### Calculated defect formation energy, outward shift of the neighbours and maximum shift of a host atom for point defects in crystals that contain aluminium

What follows is a table of defect formation energy, outward shift of the neighbours and maximum shift of a host atom for 10 point defects in crystals that contain aluminium, computed with PBE in VASP 6.6.1.

| crystal | crystal structure | defect | defect formation energy (eV) | mean outward shift of neighbours (Å) | max. shift of a host atom (Å) |
|---|---|---|---|---|---|
| Al4InCuS8 | R3m | S vacancy (next to 3 Al and 1 In), cell of 27 atoms | 2.812 | -0.117 | 1.4 |
| Al3Sb2As | P-4m2 | Sb vacancy (site 3 of 3), cell of 23 atoms | 3.259 | -0.246 | 1.2 |
| Al2Ga4PN5 | P3m1 | Ga vacancy (site 4 of 4), cell of 35 atoms | 5.181 | 0.340 | 0.6 |
| Al2GaAsP2 | Cm | P vacancy (site 2 of 4), cell of 23 atoms | 3.617 | -0.112 | 0.6 |
| AlInSbAs | P222_1 | Al vacancy, cell of 31 atoms | 2.590 | -0.282 | 0.5 |
| Al2AsP | P-4m2 | Al vacancy, cell of 31 atoms | 4.505 | -0.072 | 0.2 |
| Li2AlPd | F-43m | Pd vacancy, cell of 31 atoms | 2.267 | -0.039 | 0.2 |
| AlIn3SbP3 | Amm2 | Al-on-Sb antisite, cell of 32 atoms | 2.177 | -0.073 | 0.2 |
| LaAlSi | I4_1md | Al vacancy, cell of 29 atoms | 1.195 | -0.026 | 0.1 |
| AlRhRu | I4mm | Rh-on-Ru antisite, cell of 27 atoms | -0.670 | 0.022 | 0.1 |

There is a tendency for a higher defect formation energy to go with a larger maximum shift of a host atom. It is a tendency, not a strict rule. An example that does not fit is the Al vacancy in Al2AsP, whose defect formation energy of 4.505 eV is higher than the 2.812 eV of the S vacancy in Al4InCuS8, while its maximum shift of a host atom, at 0.2 Å, is smaller than the 1.4 Å of the S vacancy in Al4InCuS8.

All defects here are neutral. Their energies are for atoms exchanged with the pure elements.